The band gap on the k-point mesh and maximum atomic spin moment of 10 crystals that contain nickel are tabulated below. I obtained them from calculations with r2SCAN, carried out in VASP. I did not relax the structures in this step. They had been relaxed with PBE+U beforehand. Zero stands for any gap under 0.1 eV. Mean atomic mass is fixed by the formula, so it is not a result of these calculations.

| crystal | structure | gap on the k-point mesh (eV) | mean atomic mass (u) | max. spin moment of an atom (μB) |
|---|---|---|---|---|
| Li5Mn2Ni5O12 | C2 | 0.1 | 26.25 | 2.98 |
| Ni3PO4F3 | R3 | 2.2 | 29.82 | 1.71 |
| FeNiF5 | C2/c | 1.6 | 29.93 | 4.27 |
| Zn2Fe3NiO8 | R-3m | 0.0 | 34.64 | 4.08 |
| Co2NiAs2O8 | P2_1/c | 1.6 | 34.95 | 2.70 |
| NiAs2O4 | P4_2/mbc | 2.5 | 38.93 | 1.68 |
| Ba2Sc2NiO6 | I4mm | 0.0 | 47.21 | 1.65 |
| CsNi2O3 | C2/m | 0.0 | 49.72 | 1.38 |
| Ba4Sc2Ni2O9 | Fmmm | 0.8 | 52.98 | 1.33 |
| La2NiRuO6 | P2_1/c | 0.3 | 53.36 | 1.60 |

I see no clear relation between mean atomic mass and band gap on the k-point mesh in this table. With values of 34.64 u and 34.95 u, Zn2Fe3NiO8 and Co2NiAs2O8 are almost equal in mean atomic mass, yet their band gap on the k-point mesh differs clearly: 0.0 eV against 1.6 eV.